With HSE06 in PySCF, the band gaps were calculated for 12 crystals that contain cadmium. The results are listed in the table. Relaxation of the structures was done beforehand, with PBEsol. No calculation gives the mean atomic mass. It is read from the formula.

```
crystal,structure,band gap (eV),mean atomic mass (u)
Zn2CdSe3,P3m1,1.58,80
Cd4Te2SeS,Pm,0.75,102
CdPbTeSe,P3m1,0.80,132
KCdAs,P4/nmm,0.87,75
KCdP,P4/nmm,1.30,61
KCdBi,P4/nmm,0.00,120
CdSnP2,I-42d,1.16,73
CdHgTeS,P3m1,0.00,118
Cd3HgSeS3,Pm,1.12,89
Cd3HgTe4,Cm,0.83,131
Cd4TeSeS2,P3m1,0.53,90
Cd3PbTe4,Amm2,0.61,132
```

On the whole, the band gap is smaller in crystals whose mean atomic mass is higher. The trend is not without exceptions. Against this tendency, the band gap of Cd3HgTe4 (0.83 eV) is larger than that of Cd4TeSeS2 (0.53 eV), although Cd3HgTe4 has a higher mean atomic mass (131 u against 90 u). Averaged over the 6 crystals that contain tellurium, the band gap is 0.59 eV. Averaged over the others, it is 1.01 eV.

Whether each of these crystals can actually be made is not shown by such calculations. Some are known only on paper.